**Results for crystals that contain tungsten: Fermi velocity and formation energy**

Scope: 7 crystals that contain tungsten. Quantities: Fermi velocity and formation energy. Method: vdW-DF-cx, run in SIESTA 5.4.2. Unlike the other columns, the mean atomic mass is fixed by the formula alone.

| crystal | structure | mean Fermi velocity (×10⁵ m/s) | formation energy (eV/atom) | mean atomic mass (u) |
|---|---|---|---|---|
| TaNbW2 | P4/mmm | 7.1 | -0.080 | 160 |
| TaNbW2 | Pmmm | 6.8 | -0.066 | 160 |
| TaVW2 | P4/mmm | 5.9 | -0.050 | 150 |
| TiTaW2 | P4/mmm | 4.9 | -0.028 | 149 |
| WMo2 | Fmmm | 7.3 | 0.000 | 125 |
| TaWGe | P3m1 | 4.7 | 0.305 | 146 |
| NbW | R-3m | 4.9 | 0.427 | 138 |

Most crystals with a higher mean atomic mass show a lower formation energy. One exception is TaWGe against WMo2: TaWGe has the higher mean atomic mass (146 u against 125 u), yet its formation energy is higher (0.305 eV/atom against 0.000 eV/atom). The formation energy is highest for NbW, at 0.427 eV/atom, and lowest for TaNbW2 (P4/mmm), at -0.080 eV/atom.